## Calculated density of states near the Fermi level and density of crystals of space group P6_3/mmc

Each of the 7 crystals of space group P6_3/mmc in the table was calculated with PBEsol using GPAW, and the columns give their density of states near the Fermi level and density.

```
crystal  DOS within 0.2 eV of the Fermi level (states/eV per atom)  density (g/cm³)
ScSn3                                                        0.604            7.010
Ir3W                                                         0.520           22.101
SrTaTe3                                                      0.450            7.228
Nb2GaC                                                       0.419            7.851
Ca2Sn                                                        0.123            3.786
Ca2Si                                                        0.091            2.371
Ca2Ge                                                        0.089            3.285
```

The density of states near the Fermi level ranges from 0.089 states/eV per atom for Ca2Ge to 0.604 states/eV per atom for ScSn3. There is a general tendency in the table for the density of states near the Fermi level to be higher when the density is higher. The trend does not hold for Nb2GaC and ScSn3. With 7.851 g/cm³, Nb2GaC has the higher density (against 7.010 g/cm³ for ScSn3), but its density of states near the Fermi level is lower: 0.419 states/eV per atom against 0.604 states/eV per atom. Only one element differs between the members of the series Ca2Si 0.091 states/eV per atom, Ca2Ge 0.089 states/eV per atom, Ca2Sn 0.123 states/eV per atom, moving down a group, and the density of states near the Fermi level goes up at some steps and down at others. The 3 crystals that contain calcium have a mean density of states near the Fermi level of 0.101 states/eV per atom, compared with 0.498 states/eV per atom for the rest.